For 17 crystals that contain carbon, the volume per atom, density of states near the Fermi level and formation energy were calculated at the PBEsol level in SIESTA. The results are tabulated below.

| crystal | structure | volume per atom (Å³) | DOS within 0.2 eV of the Fermi level (states/eV per atom) | formation energy (eV/atom) |
|---|---|---|---|---|
| NbWC2 | R-3m | 10.691 | 0.4 | −0.26 |
| Zr2VCN2 | Immm | 11.101 | 0.5 | −1.48 |
| Na4SrSeC | P-6m2 | 24.192 | 0.2 | 0.04 |
| GePb2C | P3m1 | 25.324 | 0.4 | 1.07 |
| Ti2CN | P4/mmm | 9.643 | 0.3 | −1.62 |
| Ca3VAs2C | P-6m2 | 21.693 | 0.6 | −0.31 |
| Si4Ge4PbC | R3m | 20.722 | 0.2 | 0.41 |
| NbSiC | P4/nmm | 11.804 | 0.5 | −0.18 |
| Si3C2 | R3m | 11.752 | 0.2 | −0.01 |
| Nb2CO | R-3m | 11.303 | 0.3 | −1.32 |
| Si3GeC2 | Imm2 | 13.130 | 0.1 | 0.10 |
| Ta2NbC3 | I4/mmm | 11.036 | 0.3 | −0.72 |
| Ta2NbC3 | P-62m | 11.929 | 0.6 | −0.21 |
| Si2GeC | Cm | 15.021 | 0.1 | 0.18 |
| WSiC2 | P-4m2 | 11.846 | 0.7 | 0.45 |
| Ti4CN3 | C2/m | 9.517 | 0.4 | −1.91 |
| Si5GeC2 | Cm | 15.283 | 0.3 | 0.43 |

As a rule, where the volume per atom was larger, the formation energy was higher too. Against the tendency, Ca3VAs2C shows a larger volume per atom than WSiC2 (21.693 Å³ vs. 11.846 Å³), while its formation energy is lower (−0.31 eV/atom vs. 0.45 eV/atom).